Calculated energy above the bulk and minimum direct gap of sheets that contain indium

The following table gives energy above the bulk and minimum direct gap for each of 8 sheets that contain indium, as calculated at the PBE+D3(BJ) level in Quantum ESPRESSO.

| crystal | form | energy above the bulk (J/m²) | minimum direct gap (eV) |
|---|---|---|---|
| InBi2SbTe6 | 2 layers | 0.47 | 0.7 |
| In2NCl | 2 layers | 0.39 | 1.0 |
| GaInTeSe | 2 layers | 0.34 | 0.3 |
| GaIn5Te2Se4 | 2 layers | 0.33 | 0.9 |
| GaIn2Se2S | 2 layers | 0.31 | 1.3 |
| Ga3InSe4 | single layer | 0.30 | 1.9 |
| AlInCdS4 | single layer | 0.30 | 1.0 |
| InBrO | single layer | 0.22 | 2.5 |

The largest minimum direct gap in the table belongs to InBrO, at 2.5 eV, and the smallest to GaInTeSe, at 0.3 eV. There is a general tendency for the minimum direct gap to be smaller in crystals whose energy above the bulk is higher.

Not every pair follows the rule. For In2NCl the energy above the bulk is 0.39 J/m² and for GaIn5Te2Se4 it is 0.33 J/m², yet the minimum direct gap of In2NCl (1.0 eV) is larger than that of GaIn5Te2Se4 (0.9 eV). The 3 crystals that contain tellurium have a mean minimum direct gap of 0.6 eV, the others one of 1.5 eV.